For 6 crystals of space group P4/mbm that contain mercury, the lattice parameter a and formation energy below were calculated with PBE using VASP. The mean atomic mass is not calculated but follows from the formula.

```
crystal     mean atomic mass (u)  a (Å)  formation energy (eV/atom)
GaNi5Hg2C2                  78.8  9.450                       0.349
HoCo9Hg2                    91.4  8.199                       0.068
LuNi9Hg2                    92.0  8.200                      -0.085
Y2Co2Hg                     99.3  7.126                      -0.250
Ho2Co2Hg                   129.7  7.086                      -0.262
Tm2Co2Hg                   131.3  7.037                      -0.275
```

The formation energy is highest for GaNi5Hg2C2 and lowest for Tm2Co2Hg, at 0.349 eV/atom and -0.275 eV/atom. Sorted by mean atomic mass, the crystals stand in exactly the reverse order of that by formation energy.